## Point defects in crystals that contain ruthenium, calculated change in volume per atom, distance to the site's neighbours and maximum atomic spin moment

This table holds calculated change in volume per atom, distance to the site's neighbours and maximum atomic spin moment for 6 point defects in crystals that contain ruthenium. The calculations used HSE06 and were run in the unnamed code.

| crystal | crystal structure | defect | change in volume (%) | mean distance to neighbours (Å) | max. spin moment of an atom (μB) |
|---|---|---|---|---|---|
| CaRuPb2O6 | R-3 | Bi-doped, cell of 30 atoms | 0.8 | 2.36 | 1.72 |
| MnRu2Sb | Heusler | Co-doped, cell of 32 atoms | −0.4 | 2.67 | 4.15 |
| Ba2LaRuO6 | P-1 | S-doped, cell of 40 atoms | 2.3 | 2.30 | 1.86 |
| AlRu | CsCl type | 12.5% Gd | 7.9 | 2.85 | 7.18 |
| BaRuO3 | P6_3/mmc | Fe-doped, cell of 30 atoms | 1.8 | 2.02 | 4.02 |
| SrRuP2O8 | C2/m | Ge-doped, cell of 36 atoms | 1.5 | 1.75 | 1.51 |

AlRu with 12.5% Gd has the largest distance to the site's neighbours in the table, at 2.85 Å. Ge-doped SrRuP2O8 has the smallest, at 1.75 Å. A larger maximum atomic spin moment tends to go with a larger distance to the site's neighbours. This is a tendency, not a strict rule. Compare Fe-doped BaRuO3 with Bi-doped CaRuPb2O6. The maximum atomic spin moment is 4.02 μB for Fe-doped BaRuO3 and 1.72 μB for Bi-doped CaRuPb2O6. The distance to the site's neighbours is 2.02 Å for Fe-doped BaRuO3 and 2.36 Å for Bi-doped CaRuPb2O6, so Fe-doped BaRuO3 has the smaller distance to the site's neighbours despite its larger maximum atomic spin moment.